The table below lists 15 sheets that contain sulfur with their minimum direct gap and mean nearest-neighbour distance, all calculated with PBEsol in Quantum ESPRESSO.

| crystal | minimum direct gap (eV) | mean nearest-neighbour distance (Å) |
|---|---|---|
| TaRhS4 | 0.36 | 2.3696 |
| FePS3 | 0.36 | 2.1441 |
| HgGeS2 | 0.40 | 2.4705 |
| GeSeS | 0.69 | 2.4632 |
| TiSeS | 0.78 | 2.4396 |
| Sn4Se3S5 | 0.96 | 2.6007 |
| VReSe2S2 | 1.31 | 2.3716 |
| Bi2S3 | 1.41 | 2.7674 |
| Sn3SeS5 | 1.65 | 2.5810 |
| W2Se3S | 1.69 | 2.4602 |
| Pt2SeS3 | 1.73 | 2.3910 |
| W2SeS3 | 1.84 | 2.4174 |
| PtS2 | 1.91 | 2.3751 |
| MgSnP2S6 | 2.28 | 2.1841 |
| Ga2SeS | 2.37 | 2.3947 |

For this set of crystals, knowing the mean nearest-neighbour distance tells us little about the minimum direct gap. With mean nearest-neighbour distances of 2.4396 Å and 2.4174 Å, TiSeS and W2SeS3 are almost level, but the minimum direct gap separates them clearly: 0.78 eV against 1.84 eV.